Below are the maximum atomic spin moment and gap between filled and empty levels for 10 point defects in crystals that contain oxygen. All values were calculated with HSE06@PBE using GPAW. Before these calculations, the structures had been relaxed with another method, r2SCAN.

```
crystal	crystal structure	defect	max. spin moment of an atom (μB)	gap between filled and empty levels (eV)
CsAuO	I4/mmm	25% F	0.16	1.14
SiO2	I-42d	N-doped, cell of 24 atoms	0.29	2.84
NaNO3	R-3c	16.7% F	0.19	2.77
Ga2O3	R-3c	16.7% N	0.28	1.85
LuAl2BiO6	R3	Sn-doped, cell of 40 atoms	0.27	1.10
ZrO2	Pca2_1	6.25% N	0.27	2.62
AlGaIn2O6	Cm	In vacancy (4-fold site), cell of 29 atoms	0.45	1.38
Y2TaNbO8	C2	6.25% P	0.26	1.54
Mg2ZnO3	P-6m2	Au-doped, cell of 48 atoms	0.43	1.72
YTaO4	P2/c	Y vacancy, cell of 23 atoms	0.32	1.64
```

Sorting by gap between filled and empty levels does not bring the maximum atomic spin moment into any recognisable order for this set. At the top of the range of maximum atomic spin moment is the In vacancy in AlGaIn2O6 with 0.45 μB. At the bottom is CsAuO with 25% F with 0.16 μB.